Calculations with PBE in GPAW 26.7.0 provided the density of states near the Fermi level, mean nearest-neighbour distance and work function of the 13 films that contain nickel in the table.

```
crystal          crystal structure                     film  DOS within 0.2 eV of the Fermi level (states/eV per atom)  mean nearest-neighbour distance (Å)  work function (eV)
Zr2Ni(101)                  I4/mcm                    6.1 Å                                                       1.27                                 2.62               3.564
ZrNi(001)                        –   8 Å, Ni at the surface                                                       0.95                                 2.57               3.896
SrNi2As2(101)               I4/mmm                    7.7 Å                                                       0.55                                 2.47               4.282
Ni2WMo2(100)                  C2/m                    7.9 Å                                                       0.96                                 2.56               4.300
MnNi2Sn(110)               Heusler                    4.3 Å                                                       0.80                                 2.51               4.340
ZnNi(110)                   P4/mmm                   11.5 Å                                                       0.44                                 2.49               4.457
NiGe(010)                        –  10 Å, Ni at the surface                                                       0.41                                 2.38               4.574
CoNiSi4(11-20)                R-3m                    3.8 Å                                                       0.51                                 2.30               4.638
Ni2PdGe3(010)                    –  10 Å, Pd at the surface                                                       0.34                                 2.41               4.643
NiPtSiGe(110)                 P4mm                    9.5 Å                                                       0.26                                 2.42               4.721
MnNi3(111)              Cu3Au type                    4.1 Å                                                       1.12                                 2.46               4.737
CoNiMo2(110)                  Pmmm                    4.3 Å                                                       1.32                                 2.48               4.813
CoNi2Si6(11-20)              P-3m1                    7.6 Å                                                       0.28                                 2.33               4.870
```

A larger work function is mostly accompanied by a smaller mean nearest-neighbour distance in this table. Compared with NiGe(010), CoNiMo2(110) has a larger work function (4.813 eV against 4.574 eV) and nevertheless a larger mean nearest-neighbour distance (2.48 Å against 2.38 Å).